**Calculated distance to the site's neighbours, change in volume per atom and substitution energy for point defects in crystals that contain sulfur**

This table covers 10 point defects in crystals that contain sulfur. Listed are distance to the site's neighbours, change in volume per atom and substitution energy, calculated at the PET-OMat-S+D3(BJ) level with UPET 0.3.1.

```json
[
  {"crystal": "WMoS4", "crystal structure": "P-6m2", "defect": "Ta-doped, cell of 24 atoms", "mean distance to neighbours (Å)": 2.43, "change in volume (%)": 0.583, "substitution energy (eV)": -0.777},
  {"crystal": "ZrTiSeS3", "crystal structure": "P3m1", "defect": "I-doped, cell of 24 atoms", "mean distance to neighbours (Å)": 2.83, "change in volume (%)": 2.353, "substitution energy (eV)": -0.286},
  {"crystal": "Hg3TeS2", "crystal structure": "P3m1", "defect": "In-doped, cell of 24 atoms", "mean distance to neighbours (Å)": 2.61, "change in volume (%)": 0.529, "substitution energy (eV)": -0.744},
  {"crystal": "Cu2ZnSnS4", "crystal structure": "I-42m", "defect": "Bi-doped, cell of 32 atoms", "mean distance to neighbours (Å)": 2.64, "change in volume (%)": 1.448, "substitution energy (eV)": 1.165},
  {"crystal": "WMoSe3S", "crystal structure": "P3m1", "defect": "In-doped, cell of 24 atoms", "mean distance to neighbours (Å)": 2.62, "change in volume (%)": 3.193, "substitution energy (eV)": 4.027},
  {"crystal": "HfSnS4", "crystal structure": "P-3m1", "defect": "Bi-doped, cell of 24 atoms", "mean distance to neighbours (Å)": 2.70, "change in volume (%)": 1.874, "substitution energy (eV)": 1.355},
  {"crystal": "WSeS", "crystal structure": "P-6m2", "defect": "Bi-doped, cell of 36 atoms", "mean distance to neighbours (Å)": 2.85, "change in volume (%)": 1.904, "substitution energy (eV)": 2.468},
  {"crystal": "Y2MgS4", "crystal structure": "spinel", "defect": "Pb-doped, cell of 28 atoms", "mean distance to neighbours (Å)": 2.83, "change in volume (%)": 1.286, "substitution energy (eV)": 5.043},
  {"crystal": "MoS2", "crystal structure": "P6_3/mmc", "defect": "Nb-doped, cell of 24 atoms", "mean distance to neighbours (Å)": 2.44, "change in volume (%)": 0.602, "substitution energy (eV)": -0.441},
  {"crystal": "Sb2S3", "crystal structure": "Pnma", "defect": "Bi-doped, cell of 40 atoms", "mean distance to neighbours (Å)": 2.98, "change in volume (%)": 1.896, "substitution energy (eV)": 1.992}
]
```

Of all entries, Bi-doped Sb2S3 shows the largest distance to the site's neighbours and Ta-doped WMoS4 the smallest: 2.98 Å against 2.43 Å. In most pairs of crystals, the one with the higher substitution energy also has the larger distance to the site's neighbours. An exception: In-doped WMoSe3S has a substitution energy of 4.027 eV against -0.286 eV for I-doped ZrTiSeS3, so the higher value, but a distance to the site's neighbours of 2.62 Å against 2.83 Å, which is smaller. The same deviation appears for Pb-doped Y2MgS4 and Bi-doped Sb2S3. With 5.043 eV against 1.992 eV, the substitution energy of Pb-doped Y2MgS4 is higher. Its distance to the site's neighbours, 2.83 Å, is nevertheless smaller than that of Bi-doped Sb2S3, 2.98 Å. Averaged over the 3 crystals that contain molybdenum, distance to the site's neighbours is 2.50 Å. Over the other crystals it is 2.78 Å. The defects carry no charge. Atoms removed or added are exchanged with the pure elements.